Barium interstitials, defect formation energy and maximum shift of a host atom

Below are the defect formation energy and maximum shift of a host atom for 9 barium interstitials. I computed every value with r2SCAN in the unnamed plane-wave code.

| crystal | crystal structure | defect | defect formation energy (eV) | max. shift of a host atom (Å) |
|---|---|---|---|---|
| Ba2Sr7 | P-3m1 | Ba interstitial, cell of 37 atoms | 1.31 | 1.571 |
| BaSr3 | Fm-3m | Ba interstitial, cell of 33 atoms | 1.32 | 1.605 |
| BaSrCd4P4 | C2/m | Ba interstitial, cell of 31 atoms | 1.42 | 3.625 |
| KBa4Sb3O | I4/mcm | Ba interstitial, cell of 37 atoms | 1.48 | 1.587 |
| Ba3P4 | Fdd2 | Ba interstitial, cell of 29 atoms | 4.15 | 1.947 |
| Ba3In2SeO5 | P4/mmm | Ba interstitial, cell of 34 atoms | 4.30 | 1.164 |
| BaSi2 | P4_332 | Ba interstitial, cell of 25 atoms | 5.05 | 3.116 |
| Ba3MgTaNbO9 | P3m1 | Ba interstitial, cell of 31 atoms | 8.43 | 1.606 |
| Ba2NaTa3O9 | P-3m1 | Ba interstitial, cell of 31 atoms | 10.57 | 0.749 |

The defect formation energy runs from 1.31 eV for the Ba interstitial in Ba2Sr7 up to 10.57 eV for the Ba interstitial in Ba2NaTa3O9. I find no clear relation between the maximum shift of a host atom and the defect formation energy in this table. For the Ba interstitial in BaSr3 and the Ba interstitial in Ba3MgTaNbO9 the maximum shift of a host atom is almost the same (1.605 Å, 1.606 Å). The defect formation energy is not: 1.32 eV for the Ba interstitial in BaSr3, 8.43 eV for the Ba interstitial in Ba3MgTaNbO9.

All defects are neutral, and the energies are for atoms exchanged with the pure elements.